Logged here are 13 crystals that contain selenium with their minimum direct gaps, computed at the HSE06 level using VASP 6.6.1. The geometries used here come from an earlier relaxation with PBEsol. The column of mean atomic mass comes from the chemical formula, not from the calculations. A caution: some of these crystals exist only on paper, and calculations like these cannot show whether they can be made.

| crystal | minimum direct gap (eV) | mean atomic mass (u) |
|---|---|---|
| Hg7Se2S5 (I-4m2) | 0.2 | 123.03 |
| Ge2SnTe2Se (Cm) | 0.4 | 99.69 |
| GePbSeS (R3m) | 0.5 | 97.72 |
| Ga2Tl2Te3Se (Fmm2) | 0.7 | 126.25 |
| Cd3Hg2SeS4 (R3m) | 0.8 | 94.56 |
| HgPbSeS (P3m1) | 1.4 | 129.71 |
| CdSnSe2 (R3m) | 1.4 | 97.27 |
| Zn3Hg2SeS4 (R3m) | 1.4 | 80.45 |
| NaLiCu2Se2 (P4mm) | 1.5 | 52.49 |
| KFeSe2 (C2/c) | 2.1 | 63.22 |
| FeSeS (Pmn2_1) | 2.2 | 55.63 |
| Be4CdSe5 (I-4m2) | 3.3 | 54.33 |
| Mg2SeS (P6_3mc) | 3.8 | 39.91 |

There is a general tendency in the table for a larger minimum direct gap to go with a lower mean atomic mass, although it does not hold for every pair. Compare HgPbSeS and GePbSeS. Although HgPbSeS has the larger minimum direct gap (1.4 eV, with 0.5 eV for GePbSeS), its mean atomic mass is higher, at 129.71 u against 97.72 u. Minimum direct gap runs from 0.2 eV for Hg7Se2S5 up to 3.8 eV for Mg2SeS.